**Calculated density and volume per atom of crystals that contain antimony**

The density and volume per atom reported here for 11 crystals that contain antimony are calculated values. They were obtained with SIESTA 5.4.2, using PBE. Unlike the other columns, the mean atomic mass is not obtained from the calculations but from the formula of each crystal.

```
crystal	density (g/cm³)	volume per atom (Å³)	mean atomic mass (u)
In2Ni6BiSb (Pmm2)	9.308	16.3	91
Cu2Sb (P4/nmm)	8.139	16.9	83
NiSb2 (Pnnm)	7.635	21.9	101
V3Sb (Pm-3n)	7.502	15.2	69
La2Y2Bi3Sb (P4/mmm)	7.388	33.8	151
CdSb (Pbca)	6.397	30.4	117
Mg4AgBi2Sb3 (Pm)	5.531	29.7	99
In2SbAs (P3m1)	5.288	33.5	107
In4SbAs2P (R3m)	5.107	31.0	95
AlGa5InSb7 (R3m)	5.085	31.3	96
Mg4Sb2O (I4/mmm)	4.223	20.0	51
```

The volume per atom is largest for La2Y2Bi3Sb (33.8 Å³) and smallest for V3Sb (15.2 Å³). Where the mean atomic mass is higher, the volume per atom is mostly larger too. One deviation from the trend is found when NiSb2 is compared with In4SbAs2P: with a higher mean atomic mass (101 u against 95 u), NiSb2 nevertheless has a volume per atom that is smaller (21.9 Å³ against 31.0 Å³). From calculations of this kind it is not apparent whether all of these crystals can be made. Some of them exist only on paper.